### Debye temperature, bulk modulus and formation energy for crystals that contain ruthenium

We calculated Debye temperature, bulk modulus and formation energy for 14 crystals that contain ruthenium. The method was MACE-MPA-0. The program was MACE 0.3.16. The results are listed below.

```
crystal	elastic Debye temperature (K)	bulk modulus (GPa)	formation energy (eV/atom)
Ca2ScRuO6 (C2/m)	548.3	149.87	-2.61
Ba2TiRuO6 (Amm2)	438.1	133.94	-2.55
TiRuPb2O6 (P4/mmm)	398.4	177.18	-1.76
Al6PtRu5 (C2/m)	526.8	214.81	-0.78
AlPtRu (Cmcm)	313.9	225.79	-0.48
Ni2PtRuSi2Ge2 (P1)	350.8	152.59	-0.46
CoRuSiGe (P2_1)	489.3	187.84	-0.43
CoNiRuSi6 (Imm2)	347.0	170.16	-0.40
ZrNbRu2 (P4/mmm)	260.0	177.26	-0.40
Ni3RuSi8 (Cmmm)	377.9	159.93	-0.36
RuGe2 (Cmce)	274.1	136.58	-0.14
GaRu3Ge2 (P6/mmm)	313.0	152.43	-0.07
NbRu4Mo (C2/m)	314.4	309.69	0.13
Cu2Ru (Immm)	344.2	193.48	0.30
```

The Debye temperature ranges from 260.0 K for ZrNbRu2 to 548.3 K for Ca2ScRuO6. A higher formation energy tends to go with a lower Debye temperature. Compare Ni3RuSi8 with AlPtRu. The formation energy of Ni3RuSi8, -0.36 eV/atom, is higher than the -0.48 eV/atom of AlPtRu. The Debye temperature of Ni3RuSi8, 377.9 K, is higher than the 313.9 K of AlPtRu. This goes against the tendency. The tendency also fails for Cu2Ru and ZrNbRu2. Cu2Ru has the higher formation energy of the two, with 0.30 eV/atom compared to -0.40 eV/atom. Its Debye temperature of 344.2 K is nevertheless higher than the 260.0 K of ZrNbRu2.